Formation energy, elastic constant C44 and minimum optical phonon frequency computed for crystals that contain silver

This file covers 12 crystals that contain silver. Their formation energy, elastic constant C44 and minimum optical phonon frequency are results of calculations with MACE-MPA-0 in MACE, not measured values. Mean atomic masses are included for reference. They follow from the formula of each crystal.

| crystal | structure | formation energy (eV/atom) | mean atomic mass (u) | C44 (GPa) | min. optical phonon at Γ (cm⁻¹) |
|---|---|---|---|---|---|
| InNi4Ag | P-6m2 | 0.184 | 76 | 10.86 | -79 |
| Ni2AgSn | F-43m | 0.097 | 86 | 48.02 | 106 |
| CuAgAuSn | F-43m | 0.037 | 122 | 16.52 | 79 |
| AgAuPb2 | Heusler | 0.035 | 180 | 8.02 | 44 |
| CuAgPt2 | P4/mmm | 0.000 | 140 | 64.09 | 94 |
| Ni2AgSn | Heusler | -0.045 | 86 | 70.41 | 130 |
| AlCu2Ag | P4mm | -0.067 | 65 | 66.34 | 104 |
| CaLa2CdAg4 | P4/mmm | -0.295 | 108 | 12.10 | 17 |
| Al2CuAgTe4 | I-42m | -0.354 | 92 | 22.15 | 39 |
| La2GaAgAu4 | R-3m | -0.628 | 155 | 0.44 | 10 |
| Ga2AgAuO4 | P-6m2 | -1.332 | 64 | 29.26 | 50 |
| AgSnBO4 | I-4 | -1.583 | 43 | 17.80 | 50 |

The minimum optical phonon frequency ranges from -79 cm⁻¹ for InNi4Ag to 130 cm⁻¹ for Ni2AgSn (Heusler). Crystals with a higher elastic constant C44 tend to have a higher minimum optical phonon frequency as well, although the relation is not strict.

The tendency does not hold for CaLa2CdAg4 and AgAuPb2. Although the elastic constant C44 of CaLa2CdAg4 is higher (12.10 GPa compared with 8.02 GPa), its minimum optical phonon frequency, 17 cm⁻¹, is lower than that of AgAuPb2, 44 cm⁻¹. Al2CuAgTe4 and CuAgAuSn also do not follow the tendency. The elastic constant C44 of Al2CuAgTe4 is 22.15 GPa and that of CuAgAuSn is 16.52 GPa, so Al2CuAgTe4 has the higher elastic constant C44. Its minimum optical phonon frequency, however, is 39 cm⁻¹, which is lower than the 79 cm⁻¹ of CuAgAuSn. The 4 crystals that contain tin have a mean minimum optical phonon frequency of 91 cm⁻¹, compared with 35 cm⁻¹ for the others. Phonon frequencies are listed with imaginary values shown as negative numbers. Any such value means that the structure, as given, is not stable.